All entries are calculated values: the distance to the site's neighbours and substitution energy of 16 point defects in crystals that contain zinc, computed with PET-OMat-S using UPET.

```
crystal       crystal structure                                                              defect  mean distance to neighbours (Å)  substitution energy (eV)
Zn2BeHgTe4                 Pmm2                                          As-doped, cell of 32 atoms                            2.436                      0.61
Zn6Be2TeSeS6                 Pm                                           P-doped, cell of 32 atoms                            2.280                      1.65
ZnCu2SiSe4               Pmn2_1                                          Cd-doped, cell of 32 atoms                            2.675                      0.18
ZnCdSeS                    Pmm2                                          Ag-doped, cell of 32 atoms                            2.591                      1.31
ZnS                 zinc blende                                          Bi-doped, cell of 32 atoms                            2.627                      3.68
MgZnSiO4             I2_12_12_1                                          Al-doped, cell of 28 atoms                            1.813                     -1.38
MgZnCd2S2O2                Amm2                                          Cl-doped, cell of 32 atoms                            2.442                     -0.08
Zn6Se5S                    P3m1                                           P-doped, cell of 48 atoms                            2.317                      1.48
ZnO                 zinc blende                                          In-doped, cell of 32 atoms                            2.117                      0.81
Mg2Zn3O5                    R3m                                          Cd-doped, cell of 30 atoms                            2.199                      1.05
Zn2PN3                   Cmc2_1                                          Se-doped, cell of 36 atoms                            2.187                      2.63
ZnBeS2                     P3m1   P-doped, −3% biaxial strain in the (0001) plane, cell of 36 atoms                            2.153                      2.08
ZnSe                   wurtzite                                          Si-doped, cell of 36 atoms                            2.641                      2.56
ZnHgS2                     P3m1                                          Sb-doped, cell of 36 atoms                            2.641                      0.79
ZnCuS2                     P3m1  Ag-doped, +2% biaxial strain in the (0001) plane, cell of 36 atoms                            2.485                      0.54
Zn2NiPd                    Pmmm                                          Cd-doped, cell of 32 atoms                            2.767                      1.49
```

Among these crystals, Cd-doped Zn2NiPd has the largest distance to the site's neighbours (2.767 Å) and Al-doped MgZnSiO4 the smallest distance to the site's neighbours (1.813 Å). Within this set, the distance to the site's neighbours gives no useful indication of the substitution energy. Among the entries, 4 crystals contain oxygen. Their mean distance to the site's neighbours is 2.143 Å, against 2.483 Å for the rest of the table. The pure elements serve as the reference for the exchanged atoms, and all defects are neutral.